# Mean nearest-neighbour distance and bulk modulus for a set of crystals that contain iron

The table below lists the mean nearest-neighbour distance and bulk modulus of 10 crystals that contain iron, all calculated with EAM in LAMMPS.

\begin{tabular}{lrr}
\hline
crystal & mean nearest-neighbour distance (Å) & bulk modulus (GPa) \\
\hline
Fe4Co3Pt (Im-3m) & 2.4566 & 219.27 \\
Fe2PdPt (Pmmm) & 2.6178 & 187.17 \\
FePd9 (P-6m2) & 2.7037 & 186.27 \\
FeCo2NiPd4 (Pm) & 2.5931 & 179.14 \\
TaFe (CsCl type) & 2.6199 & 176.12 \\
Fe6CoNi (P4/mmm) & 2.4692 & 169.41 \\
Fe2Ni9Pd (Cmmm) & 2.4857 & 160.42 \\
Fe7Co4Ni3 (P4mm) & 2.4578 & 160.11 \\
Fe8Ni3Cu (P-3m1) & 2.5290 & 133.20 \\
Fe3Pd (P-6m2) & 2.5700 & 126.60 \\
\hline
\end{tabular}

Within this set, the bulk modulus and the mean nearest-neighbour distance do not follow each other in any clear way. The bulk modulus spans from 126.60 GPa for Fe3Pd up to 219.27 GPa for Fe4Co3Pt.